### Films that contain cobalt: density of states near the Fermi level and net spin moment per atom

The table lists the density of states near the Fermi level and net spin moment per atom of 10 films that contain cobalt. All values were calculated with LDA (VWN) in FLEUR. The crystal structures were relaxed beforehand with a different method, PBE.

| crystal | crystal structure | film | DOS within 0.2 eV of the Fermi level (states/eV per atom) | net moment per atom (μB) |
|---|---|---|---|---|
| Co2Pd(10-10) | CdI2 type | 11.4 Å | 1.1 | 1.275 |
| MnFe2CoNi2(001) | P2/m | 6.1 Å | 0.9 | 2.015 |
| FeCo(110) | CsCl type | 12.1 Å | 0.7 | 2.232 |
| Co4Rh(10-10) | – | 11 Å, Rh at the surface | 1.1 | 1.452 |
| CoPd3(111) | Cu3Au type | 6.7 Å | 1.6 | 0.756 |
| Fe3Co2(001) | – | 9 Å, Co at the surface | 1.5 | 2.192 |
| Fe2CoRh(001) | Cmcm | 8.3 Å | 0.8 | 2.137 |
| Fe4Co(001) | I4/mmm | 21.4 Å | 1.0 | 2.397 |
| Co5Pt2(111) | – | 14 Å, Pt at the surface | 1.1 | 1.259 |
| CoRh(11-20) | R-3m | 7.9 Å | 1.6 | 1.154 |

- Mean density of states near the Fermi level of the 5 crystals that contain iron: 1.0 states/eV per atom. Mean density of states near the Fermi level of the others: 1.3 states/eV per atom.
- The density of states near the Fermi level and the net spin moment per atom tend to move in opposite directions. A higher density of states near the Fermi level mostly goes with a smaller net spin moment per atom.
- One exception is Fe3Co2(001). It has a higher density of states near the Fermi level than Co2Pd(10-10) (1.5 states/eV per atom against 1.1 states/eV per atom), but a larger net spin moment per atom (2.192 μB against 1.275 μB).